This screening covers 14 films with (001) faces. For each crystal, the surface energy and electron affinity were computed at the HSE06 level using the unnamed plane-wave code.

```
crystal         crystal structure    film  surface energy (J/m²)  electron affinity (eV)
GeN2(001)                    Pa-3   7.0 Å                    1.9                    3.29
ZnGeO3(001)                  Pnma   7.5 Å                    1.2                    4.90
Ca2PN3(001)                  Cmce  16.8 Å                    1.2                    1.22
NbGaO4(001)                  P2/c   4.9 Å                    1.1                    3.81
SrCoGe2O6(001)               C2/c  10.5 Å                    0.9                    2.49
CuWO4(001)                   P2/c   7.5 Å                    0.8                    6.11
Li2O(001)                    Pnma  14.6 Å                    0.6                    0.84
Sr3SiO(001)                  Pnma   7.0 Å                    0.6                    1.60
Sr2NF(001)                  Fd-3m   7.9 Å                    0.5                    1.32
BaMoO4(001)                I4_1/a   6.3 Å                    0.3                    2.19
Ba2CuP2O8(001)               C2/m  13.2 Å                    0.3                    3.02
Sr5TeSe4(001)                I4/m   6.3 Å                    0.3                    1.87
BaTiS4(001)                  C2/c   8.3 Å                    0.3                    3.38
Ag2SO3(001)                P2_1/c   9.4 Å                    0.2                    2.89
```

- No clear trend links the surface energy to the electron affinity here.
- The surface energy of GeN2(001) is the highest in this set, at 1.9 J/m². At the other end, Ag2SO3(001) has a surface energy of 0.2 J/m².
- The mean surface energy is 1.3 J/m² for the 3 crystals that contain germanium. It is 0.6 J/m² for all other crystals listed.